# Calculated minimum optical phonon frequency, formation energy and mean nearest-neighbour distance for crystals of space group C2/m that contain oxygen

We calculated the minimum optical phonon frequency, formation energy and mean nearest-neighbour distance of 11 crystals of space group C2/m that contain oxygen with MACE-MPA-0+D3(BJ). The calculations were run in MACE 0.3.16, and the results are collected in the table below.

```
crystal     min. optical phonon at Γ (cm⁻¹)  formation energy (eV/atom)  mean nearest-neighbour distance (Å)
Li3AlGa2O6                            155.9                     -2.4645                                 1.98
AlInCu2O4                              82.0                     -1.6877                                 1.90
Sr2ZrHfO6                              76.2                     -3.5685                                 2.17
Mg4ZrTiO8                              60.2                     -3.1057                                 2.00
La2YCu3O6                              44.6                     -2.4605                                 1.95
HgSiO3                                 33.7                     -1.8116                                 1.77
CsLuS2O8                              -68.5                     -2.3789                                 1.68
P2TeO8                                -70.9                     -1.7067                                 1.58
LaMg2TaO6                            -122.2                     -3.0587                                 2.01
Si3CO8                               -486.9                     -1.9568                                 1.65
Mg2N2O7                              -600.7                     -1.0871                                 1.49
```

The mean nearest-neighbour distance and the formation energy tend to run in opposite directions here. Where the mean nearest-neighbour distance is larger, the formation energy is mostly lower. Compare AlInCu2O4 with Si3CO8: the mean nearest-neighbour distance of AlInCu2O4 is larger (1.90 Å against 1.65 Å), while its formation energy is higher (-1.6877 eV/atom against -1.9568 eV/atom). This runs against the tendency. Among these crystals the formation energy is highest for Mg2N2O7 and lowest for Sr2ZrHfO6, with values of -1.0871 eV/atom and -3.5685 eV/atom. Where the table below lists a negative phonon frequency, read it as an imaginary frequency. The structure in that row is therefore not stable in this form.